The table below lists the shear modulus, minimum optical phonon frequency, longitudinal speed of sound and elastic constant C11 of 10 crystals of space group R-3m that contain silicon, which I calculated with PET-OMat-S in UPET.

```
crystal,shear modulus (GPa),min. optical phonon at Γ (cm⁻¹),longitudinal speed of sound (km/s),C11 (GPa)
LaCu2Si,36.80,106,4.519,163
Ti2NiRuSi2,42.13,137,5.987,184
HfTaSi2,43.17,112,4.577,202
FeNiSi4,43.59,94,6.492,210
InFe6Si,49.74,112,4.906,239
Ta2NiRuSi2,50.47,117,4.862,202
GaFe6Si,64.49,133,5.625,300
AlFe6Si,75.09,141,6.085,313
Cr6GaSi,95.74,153,6.351,285
SiGe5N8,177.73,147,8.655,488
```

Crystals with a higher longitudinal speed of sound mostly had a higher elastic constant C11 as well. This did not hold for FeNiSi4 compared with GaFe6Si. With a higher longitudinal speed of sound of 6.492 km/s against 5.625 km/s, FeNiSi4 still had a lower elastic constant C11, 210 GPa against 300 GPa. Another exception was Ti2NiRuSi2. Its longitudinal speed of sound of 5.987 km/s was higher than the 4.906 km/s of InFe6Si, but its elastic constant C11, 184 GPa, was lower than the 239 GPa of InFe6Si.